The following table presents calculated values of the mean nearest-neighbour distance and formation energy for 19 crystals of space group Fm-3m. The calculations were performed in VASP with r2SCAN. Calculations of this kind do not establish whether all of these crystals can be synthesised, and some of them exist only on paper.

| crystal | mean nearest-neighbour distance (Å) | formation energy (eV/atom) |
|---|---|---|
| Cs2ZrCl6 | 2.751 | -2.3184 |
| K2SiF6 | 1.956 | -3.4147 |
| Cs2LiLuCl6 | 2.809 | -2.4319 |
| Ca6PbBiN2 | 2.653 | -1.0723 |
| Na2TaNbO6 | 2.137 | -2.8350 |
| ZrHfPb2O6 | 2.234 | -2.7687 |
| Cs3YBr6 | 3.156 | -2.2028 |
| TaCo6W | 2.531 | 0.0303 |
| BaSrPb6 | 3.576 | -0.4557 |
| Ba2NbSnO6 | 2.214 | -2.7595 |
| AuBi3 | 3.306 | 0.2643 |
| Ba2TiPbO6 | 2.183 | -2.6999 |
| Co7W | 2.508 | 0.1482 |
| Sr2HfTiO6 | 2.141 | -3.6050 |
| TaNbCo6 | 2.547 | -0.0418 |
| Ni7W | 2.506 | 0.0605 |
| LiHf2BiO6 | 2.201 | -2.7278 |
| Sr2LaZrO6 | 2.288 | -3.0826 |
| Sr2GaOsO6 | 2.125 | -2.2946 |

Of the crystals in the table, AuBi3 has the highest formation energy (0.2643 eV/atom) and Sr2HfTiO6 the lowest (-3.6050 eV/atom). Crystals with a larger mean nearest-neighbour distance tend to have a higher formation energy as well, although the relation is not strict. The tendency does not hold for Sr2LaZrO6 and Sr2GaOsO6. The mean nearest-neighbour distance is 2.288 Å for Sr2LaZrO6 and 2.125 Å for Sr2GaOsO6, but the formation energy of Sr2LaZrO6, -3.0826 eV/atom, is lower than the -2.2946 eV/atom of Sr2GaOsO6.